Density of states near the Fermi level, mean nearest-neighbour distance and work function of selected films that contain calcium

Here are density of states near the Fermi level, mean nearest-neighbour distance and work function of 6 films that contain calcium. Every number comes from a PBEsol calculation in the unnamed code.

\begin{tabular}{lrrrrr}
\hline
crystal & crystal structure & film & DOS within 0.2 eV of the Fermi level (states/eV per atom) & mean nearest-neighbour distance (Å) & work function (eV) \\
\hline
BaSrCa8(110) & P4/m & 12.4 Å & 1.3 & 3.825 & 2.75 \\
CaMnBi2(100) & P4/nmm & 9.0 Å & 0.7 & 2.837 & 3.63 \\
CaRuO3(100) & Pnma & 11.1 Å & 0.6 & 2.010 & 4.60 \\
Ca5Co6Ni4Si10(100) & – & 10 Å, Ni at the surface & 0.6 & 2.372 & 4.08 \\
CaGaPt(010) & Pnma & 8.8 Å & 0.6 & 2.647 & 3.62 \\
CaZnNiP2(100) & I-4m2 & 5.8 Å & 0.4 & 2.411 & 4.17 \\
\hline
\end{tabular}

In most cases, the crystal with the larger work function has the smaller mean nearest-neighbour distance. CaMnBi2(100) and CaGaPt(010) do not fit the tendency. The work function of CaMnBi2(100) is larger (3.63 eV against 3.62 eV), while its mean nearest-neighbour distance is larger (2.837 Å against 2.647 Å). Of all entries, CaRuO3(100) has the largest work function, at 4.60 eV. BaSrCa8(110) has the smallest, at 2.75 eV.